Below are the density of states near the Fermi level and mean nearest-neighbour distance of 18 crystals that contain scandium. These were computed, not measured. We used revTPSS as run in VASP 6.6.1. The mean atomic mass came from the formula alone, not from the calculations.

| crystal | mean atomic mass (u) | DOS within 0.2 eV of the Fermi level (states/eV per atom) | mean nearest-neighbour distance (Å) |
|---|---|---|---|
| Sc3InB (Pm-3m) | 52 | 0.93 | 2.5238 |
| ScRu (CsCl type) | 73 | 0.86 | 2.7568 |
| MgScAg2 (Heusler) | 71 | 0.67 | 2.8909 |
| ScCdAg2 (Heusler) | 93 | 0.62 | 2.8849 |
| Sc2Ge2B (I4/mmm) | 49 | 0.57 | 2.2593 |
| Sc3BBi (Pm-3m) | 71 | 0.52 | 2.5224 |
| Sc3InN (Pm-3m) | 53 | 0.47 | 2.4078 |
| ScInO3 (cubic perovskite) | 42 | 0.46 | 2.1871 |
| ScAl2 (P6/mmm) | 33 | 0.38 | 2.7215 |
| ScAlAg2 (Heusler) | 72 | 0.38 | 2.8256 |
| ScInAg2 (Heusler) | 94 | 0.38 | 2.8960 |
| ScGa2 (P6/mmm) | 61 | 0.37 | 2.6232 |
| Sc2BC2 (I4/mmm) | 25 | 0.37 | 1.7859 |
| ScAl3 (Cu3Au type) | 31 | 0.32 | 2.8821 |
| ScB2 (P6/mmm) | 22 | 0.30 | 2.0470 |
| ScBi (rock salt) | 127 | 0.19 | 2.9865 |
| ScSb (rock salt) | 83 | 0.18 | 2.9202 |
| ScN (rock salt) | 29 | 0.02 | 2.2575 |

The density of states near the Fermi level ranged from 0.02 states/eV per atom for ScN to 0.93 states/eV per atom for Sc3InB. Density of states near the Fermi level and mean atomic mass showed no clear relation in this table.